The table below lists the bulk modulus, minimum optical phonon frequency and Young's modulus of 19 crystals of space group P2/m, all calculated with MACE-MPA-0 in MACE.

| crystal | bulk modulus (GPa) | min. optical phonon at Γ (cm⁻¹) | Young's modulus (GPa) |
|---|---|---|---|
| Hf2TiVN4 | 233.07 | 71 | 309.1 |
| CoNiPdPt | 201.02 | 48 | 228.4 |
| YScIn2N4 | 141.95 | 85 | 202.0 |
| TaNbSe5 | 5.34 | 13 | 12.8 |
| ZnHgPb6Se8 | 25.32 | -51 | 36.7 |
| Fe3Co2Ni | 191.46 | 82 | 206.6 |
| ZnCu7 | 124.41 | 71 | 117.1 |
| In2NiAg | 73.13 | 38 | 80.3 |
| Ge2Sn4Se3S3 | 55.73 | -101 | 61.1 |
| VFeB8 | 286.46 | 251 | 528.9 |
| HfMo3N4 | 346.50 | -92 | 417.6 |
| Ti3Al2Ga | 124.39 | 118 | 178.6 |
| Co4CuPdPt2 | 197.87 | 47 | 231.3 |
| La2Fe3Ru3Si4 | 131.18 | -91 | 151.4 |
| In3Ni4Ag3 | 86.94 | 29 | 62.1 |
| FeNi2Pt | 214.96 | 85 | 246.7 |
| Fe3CoNi8 | 205.82 | 114 | 260.8 |
| AlIn3Cu4O8 | 126.29 | 39 | 111.1 |
| NaCrWS4 | 45.38 | -107 | 54.8 |

Of all the crystals listed, VFeB8 has the highest Young's modulus (528.9 GPa) and TaNbSe5 the lowest (12.8 GPa). As a rule, though not a strict one, the crystals with a higher bulk modulus are also those with a higher Young's modulus.

The tendency does not always hold. For AlIn3Cu4O8 the bulk modulus is 126.29 GPa, for Ti3Al2Ga it is 124.39 GPa. The Young's modulus of AlIn3Cu4O8 is 111.1 GPa, which is lower than the 178.6 GPa of Ti3Al2Ga. If we separate out the 3 crystals that contain selenium, their mean Young's modulus is 36.9 GPa, against 211.7 GPa for the rest.

Any negative frequency listed below represents an imaginary one. So wherever such a value appears, the structure is not stable in the form considered.